**Table of mean nearest-neighbour distance, density, band gap and formation energy for crystals that contain phosphorus**

Here we compare 12 crystals that contain phosphorus. For each one the table gives the mean nearest-neighbour distance, density, band gap and formation energy. The values come from SOGGA11 calculations in VASP.

| crystal | structure | mean nearest-neighbour distance (Å) | density (g/cm³) | band gap (eV) | formation energy (eV/atom) |
|---|---|---|---|---|---|
| Cu2GeSnP4 | I-4 | 2.3176 | 4.6 | 0.000 | -0.040 |
| Cd2SiSnP4 | I-4 | 2.3631 | 4.4 | 1.192 | -0.152 |
| Mo3P2 | P4/mbm | 2.4897 | 8.1 | 0.000 | -0.304 |
| Be2GeSnP4 | I-4 | 2.2285 | 3.7 | 0.714 | -0.344 |
| Mg2GeSnP4 | I-4 | 2.4070 | 3.2 | 1.044 | -0.352 |
| B3PN2 | Imm2 | 1.6312 | 3.4 | 0.302 | -0.498 |
| Sr2AuP | Heusler | 3.3200 | 5.9 | 0.612 | -0.829 |
| Ba2AuP | Heusler | 3.4390 | 6.7 | 0.684 | -0.842 |
| Ca2AuP | Heusler | 3.1424 | 5.4 | 0.372 | -0.887 |
| Lu2BiP | P4/nmm | 2.7529 | 8.3 | 0.000 | -1.070 |
| Hf3P4 | C2/m | 2.5982 | 7.4 | 0.000 | -1.238 |
| CaAlPO | P6_3mc | 2.0636 | 2.6 | 2.255 | -1.836 |

Go down the group in the series Ca2AuP 0.372 eV, Sr2AuP 0.612 eV, Ba2AuP 0.684 eV. The band gap goes up step by step. As a rule, a larger band gap comes with a lower density. The rule is a tendency, not a law. Cu2GeSnP4 has a band gap of 0.000 eV and a density of 4.6 g/cm³. Ba2AuP has a larger band gap, 0.684 eV. Its density, 6.7 g/cm³, is nonetheless higher. This pair goes against the trend.